Using the unnamed code and PBEsol, the density and volume per atom were calculated for 14 crystals that contain thallium. The results are tabulated below. The mean atomic mass requires no calculation beyond the chemical formula of each crystal.

<table>
<tr><th>crystal</th><th>density (g/cm³)</th><th>volume per atom (Å³)</th><th>mean atomic mass (u)</th></tr>
<tr><td>Tl2ICl (Amm2)</td><td>6.987</td><td>33.93</td><td>143</td></tr>
<tr><td>Tl2CuAgTe4 (I-4)</td><td>7.001</td><td>32.33</td><td>136</td></tr>
<tr><td>ScTlTe2 (I4/mcm)</td><td>6.601</td><td>31.73</td><td>126</td></tr>
<tr><td>InTlBi2 (Pmma)</td><td>10.461</td><td>29.25</td><td>184</td></tr>
<tr><td>Tl3SbSe3 (R3m)</td><td>7.943</td><td>29.02</td><td>139</td></tr>
<tr><td>RbYb2TlSe2S2 (R3m)</td><td>6.777</td><td>26.28</td><td>107</td></tr>
<tr><td>Tl3Au (Pm-3n)</td><td>13.202</td><td>25.47</td><td>203</td></tr>
<tr><td>Tl4TeSeC2 (R3m)</td><td>8.582</td><td>25.35</td><td>131</td></tr>
<tr><td>YbTlSeS (R3m)</td><td>8.001</td><td>25.34</td><td>122</td></tr>
<tr><td>InTlSbN (P3m1)</td><td>8.184</td><td>23.08</td><td>114</td></tr>
<tr><td>TlIr2Si2 (P-3m1)</td><td>12.727</td><td>16.83</td><td>129</td></tr>
<tr><td>YTlAgAuO4 (P3m1)</td><td>8.481</td><td>16.21</td><td>83</td></tr>
<tr><td>TiTl2F6 (P-3m1)</td><td>6.572</td><td>16.02</td><td>63</td></tr>
<tr><td>KTiTlF6 (P3m1)</td><td>4.854</td><td>15.41</td><td>45</td></tr>
</table>

The largest volume per atom in the table belongs to Tl2ICl (33.93 Å³), and the smallest to KTiTlF6 (15.41 Å³). There is a general tendency for the volume per atom to increase along with the mean atomic mass, with some departures from it.

Tl3Au and Tl2CuAgTe4 run counter to this tendency. Tl3Au has the higher mean atomic mass of the two, 203 u against 136 u, but a smaller volume per atom, 25.47 Å³ against 32.33 Å³. A further exception is TlIr2Si2 compared with RbYb2TlSe2S2: the mean atomic mass of TlIr2Si2 is higher (129 u against 107 u), yet its volume per atom is smaller (16.83 Å³ against 26.28 Å³). Tl4TeSeC2 and TlIr2Si2 have nearly the same mean atomic mass (131 u and 129 u) but clearly different volumes per atom (25.35 Å³ and 16.83 Å³). A mean volume per atom of 29.80 Å³ is found for the 3 crystals that contain tellurium, against 23.35 Å³ for all other entries.